Calculations with PBEsol in the unnamed code gave the maximum atomic spin moment and change in volume per atom of the 13 point defects in crystals that contain oxygen listed here.

| crystal | crystal structure | defect | max. spin moment of an atom (μB) | change in volume (%) |
|---|---|---|---|---|
| BiFeO3 | R3c | Ga-doped, cell of 40 atoms | 3.606 | 0.23 |
| Sr3Fe2Cl2O5 | I4/mmm | 25% Te | 2.768 | 5.83 |
| Ni2SiO4 | spinel | Nb-doped, cell of 28 atoms | 1.518 | 4.20 |
| ZnGa2O4 | spinel | Ni-doped, cell of 28 atoms | 1.514 | -0.17 |
| Al2CuO4 | spinel | Ge-doped, cell of 28 atoms | 0.541 | 1.24 |
| Si3GeO8 | Cmmm | N-doped, cell of 48 atoms | 0.531 | 0.41 |
| In2O3 | R-3c | As-doped, cell of 40 atoms | 0.354 | 3.87 |
| YAlO3 | Pnma | 4.17% P | 0.350 | 4.29 |
| SrSiO3 | cubic perovskite | H-doped, cell of 40 atoms | 0.148 | 1.64 |
| TiZnO3 | R3c | In-doped, cell of 40 atoms | 0.108 | 1.36 |
| BaInBO3F2 | P-62c | Be-doped, cell of 48 atoms | 0.100 | 0.45 |
| HfO2 | Pca2_1 | 6.25% H | 0.088 | -0.36 |
| Y2O3 | Ia-3 | Ba-doped, cell of 40 atoms | 0.079 | 2.49 |

The change in volume per atom and the maximum atomic spin moment showed no evident connection among these crystals. Sr3Fe2Cl2O5 with 25% Te showed the largest change in volume per atom in the table (5.83 %), while the smallest change in volume per atom, -0.36 %, was found for HfO2 with 6.25% H.